Band gaps in crystals of space group Cm, calculated values

Calculated data: band gaps of 12 crystals of space group Cm. Method: PBEsol. Program: the unnamed code. Mean atomic mass does not depend on the calculations. The formula fixes it.

| crystal | mean atomic mass (u) | band gap (eV) |
|---|---|---|
| KPH2SO3 | 19 | 4.6 |
| TiC | 30 | 0.0 |
| TiAl3 | 32 | 0.0 |
| ZnO | 41 | 0.7 |
| Sc | 45 | 0.0 |
| Si9Ge7 | 48 | 0.1 |
| Si5Ge11 | 59 | 0.3 |
| SnO | 67 | 0.4 |
| KI | 83 | 3.8 |
| Al3InSb4 | 85 | 0.9 |
| GeSb4Te4 | 119 | 0.0 |
| PbSe | 143 | 1.6 |

No clear trend connects mean atomic mass with band gap for these crystals.

Band gaps here are from PBEsol, which usually underestimates them.